### The band gap and effective hole mass of crystals that contain aluminium

In this example, VASP and r2SCAN+rVV10 were used to calculate the band gap and effective hole mass for 6 crystals that contain aluminium, and the results are collected in the table below. These calculations start from structures that had already been relaxed with r2SCAN. Strictly speaking, the mean atomic mass is not a result of these calculations but a value that follows from the formula.

| crystal | structure | band gap (eV) | mean atomic mass (u) | hole mass (mₑ) |
|---|---|---|---|---|
| Sc6Al3Ga2InN12 | P-1 | 1.651 | 32.2 | 0.65 |
| Al2InN3 | Cmc2_1 | 1.945 | 35.1 | 0.76 |
| Al4As2PN | Cm | 0.379 | 37.8 | 0.37 |
| La2YAl3O9 | P-3m1 | 3.738 | 39.4 | 0.85 |
| AlGa3P3N | Pmm2 | 0.967 | 42.9 | 0.26 |
| AlGa5Sb6 | P3m1 | 0.478 | 92.2 | 0.07 |

The largest band gap belongs to La2YAl3O9, at 3.738 eV. At the other end sits Al4As2PN, whose band gap of 0.379 eV is the smallest in the table. As a general pattern, the band gap tends to be larger where the effective hole mass is larger. Some crystals may not follow it. Exceptions do occur, such as Al4As2PN compared with AlGa3P3N. With 0.37 mₑ against 0.26 mₑ, Al4As2PN has the larger effective hole mass, but its band gap (0.379 eV) is smaller than that of AlGa3P3N (0.967 eV).